**Computed maximum shift of a host atom and outward shift of the neighbours for point defects in crystals that contain tin**

Using PBEsol in GPAW, maximum shift of a host atom and outward shift of the neighbours were calculated for 11 point defects in crystals that contain tin, and the table gives the results.

| crystal | crystal structure | defect | max. shift of a host atom (Å) | mean outward shift of neighbours (Å) |
|---|---|---|---|---|
| SiGeSn | P3m1 | Ge vacancy (next to 3 Si and 1 Sn), cell of 23 atoms | 2.3 | −0.54 |
| Si7Ge7Sn2 | C2 | Ge vacancy (site 4 of 4), cell of 31 atoms | 1.2 | −0.43 |
| Si5Sn | I-4m2 | Sn vacancy, cell of 29 atoms | 0.6 | −0.50 |
| Si2GeSn | Pmm2 | Sn vacancy, +1.5% biaxial strain in the (001) plane, cell of 31 atoms | 0.6 | −0.42 |
| Si5Sn3 | Amm2 | Si vacancy (site 1 of 4), cell of 31 atoms | 0.5 | −0.35 |
| Al3Sn | I4/mmm | Al vacancy (site 2 of 2), cell of 31 atoms | 0.2 | −0.06 |
| GeSn2C | R3m | Sn-on-Ge antisite, cell of 28 atoms | 0.1 | 0.12 |
| SiGe2Sn | P3m1 | Ge-on-Sn antisite (next to 1 Ge and 3 Si), cell of 32 atoms | 0.1 | −0.12 |
| Si3SnPbC3 | – | Sn-on-Pb antisite, sheet, cell of 32 atoms | 0.1 | 0.01 |
| CdHgSnS4 | I-4 | Cd-on-Hg antisite, cell of 35 atoms | 0.0 | −0.03 |
| AlCu2Sn | P-6m2 | Cu-on-Al antisite, cell of 32 atoms | 0.0 | 0.00 |

The outward shift of the neighbours and the maximum shift of a host atom tend to move in opposite directions: a crystal whose outward shift of the neighbours is larger usually has a smaller maximum shift of a host atom. Against the trend, the maximum shift of a host atom of the Sn-on-Ge antisite in GeSn2C (0.1 Å) is larger than that of the Cd-on-Hg antisite in CdHgSnS4 (0.0 Å), even though the outward shift of the neighbours of the Sn-on-Ge antisite in GeSn2C is larger, 0.12 Å against −0.03 Å.